Comparing band gap and ionisation energy in films that contain sulfur

Each row of the table is one of 12 films that contain sulfur, and the columns give the band gap and ionisation energy. These numbers were not measured but calculated, with LDA in GPAW 26.7.0. The atomic positions and cell shapes come from an earlier relaxation with PBEsol.

| crystal | crystal structure | film | band gap (eV) | ionisation energy (eV) |
|---|---|---|---|---|
| CdZnS2(11-20) | P3m1 | 7.9 Å | 2.021 | 6.333 |
| MgZn3Se2S2(11-20) | P3m1 | 9.8 Å | 2.126 | 6.041 |
| CdPbS2(100) | Pmn2_1 | 3.9 Å | 1.252 | 5.452 |
| Zn3Se2S(100) | Cmc2_1 | 17.6 Å | 1.772 | 5.993 |
| InS(001) | Pnnm | 5.9 Å | 0.723 | 5.603 |
| ZrHfSO3(010) | – | 10 Å, S at the surface | 2.268 | 7.168 |
| ZnS(110) | zinc blende | 11.4 Å | 2.290 | 6.279 |
| Pb3Te2S(100) | I4/mmm | 4.5 Å | 1.083 | 4.849 |
| TeS2(10-11) | – | 10 Å, S at the surface | 0.275 | 5.523 |
| Pb2SeS(110) | P4mm | 9.2 Å | 0.728 | 4.593 |
| K3S2Cl3O7(010) | – | 8 Å, S at the surface | 3.306 | 6.333 |
| SrSnS3(010) | Pnma | 5.8 Å | 1.412 | 6.289 |

Of all the crystals in the table, ZrHfSO3(010) has the highest ionisation energy, at 7.168 eV, and Pb2SeS(110) has the lowest ionisation energy, at 4.593 eV. Comparing any two crystals in the table, the one with the larger band gap will usually have the higher ionisation energy too. This is a general pattern rather than a rule without exceptions. We can see an exception when we compare ZnS(110) with CdZnS2(11-20). ZnS(110) has the larger band gap (2.290 eV against 2.021 eV), and yet its ionisation energy of 6.279 eV is lower than the 6.333 eV of CdZnS2(11-20). It helps to compare groups. Among the 3 crystals that contain lead, the ionisation energy averages 4.965 eV, whereas the remaining crystals average 6.174 eV.